**Crystals that contain magnesium and their volume per atom, formation energy and minimum direct gap**

Each row of the table is one of 6 crystals that contain magnesium. The columns give the volume per atom, formation energy and minimum direct gap. These are results of r2SCAN+rVV10+SOC calculations in the unnamed code.

| crystal | volume per atom (Å³) | formation energy (eV/atom) | minimum direct gap (eV) |
|---|---|---|---|
| KMg2GaS4 (I-42m) | 22.7 | −1.422 | 3.27 |
| MgBeGe2As4 (I-4) | 22.0 | −0.253 | 1.05 |
| Mg2GaAgS4 (I-42m) | 21.9 | −1.190 | 2.71 |
| Mg2GaAuS4 (I-42m) | 21.6 | −1.093 | 1.91 |
| LiMg2GaS4 (I-42m) | 21.2 | −1.467 | 3.83 |
| MgBeSi2As4 (I-4) | 21.0 | −0.305 | 1.33 |

In this table the volume per atom and the formation energy show no clear relation.